## Data set: change in volume per atom, maximum gap near the Fermi level and distance to the site's neighbours of point defects in crystals that contain zinc

GPAW was used with PBE to calculate the change in volume per atom, maximum gap near the Fermi level and distance to the site's neighbours of the 11 point defects in crystals that contain zinc tabulated below.

| crystal | crystal structure | defect | change in volume (%) | max. gap near the Fermi level (eV) | mean distance to neighbours (Å) |
|---|---|---|---|---|---|
| ZnCdSe2 | P3m1 | 6.25% As | -0.2 | 0.588 | 2.462 |
| ZnS | zinc blende | 6.25% P | 0.1 | 1.857 | 2.317 |
| Zn5SeS4 | R3m | Au-doped, cell of 30 atoms | 0.9 | 1.252 | 2.509 |
| ZnGa2Se4 | I-4 | 25% Ge, +3% biaxial strain in the (001) plane | 1.3 | 0.554 | 2.573 |
| Mg3Zn4CdS8 | Pm | 25% Al | 1.6 | 1.964 | 2.342 |
| ZnCdTeSe | R3m | Cl-doped, cell of 28 atoms | 1.7 | 0.567 | 2.788 |
| ZnCd2HgTe4 | I-4 | Bi-doped, cell of 32 atoms | 2.6 | 0.522 | 3.065 |
| Zn5Te3Se2 | R3m | In-doped, cell of 30 atoms | 2.8 | 0.594 | 2.867 |
| ZnTe | I-4m2 | 12.5% I, −1.2% biaxial strain in the (001) plane | 3.0 | 0.982 | 2.872 |
| Zn2TeSe | P3m1 | I-doped, cell of 36 atoms | 3.1 | 0.398 | 2.924 |
| MgZnO2 | P-4m2 | 25% In, +2% biaxial strain in the (001) plane | 4.9 | 1.133 | 2.124 |

At 1.964 eV, the maximum gap near the Fermi level of Mg3Zn4CdS8 with 25% Al is the largest in the table, whereas that of I-doped Zn2TeSe, at 0.398 eV, is the smallest. There is a broad tendency for a larger maximum gap near the Fermi level to go with a smaller distance to the site's neighbours. ZnTe with 12.5% I and ZnGa2Se4 with 25% Ge go against this tendency. The maximum gap near the Fermi level of ZnTe with 12.5% I is larger (0.982 eV compared with 0.554 eV), but its distance to the site's neighbours, at 2.872 Å, is larger than the 2.573 Å of ZnGa2Se4 with 25% Ge. Of the crystals in the table, 3 contain sulfur. Their mean maximum gap near the Fermi level is 1.691 eV, whereas the others average 0.667 eV.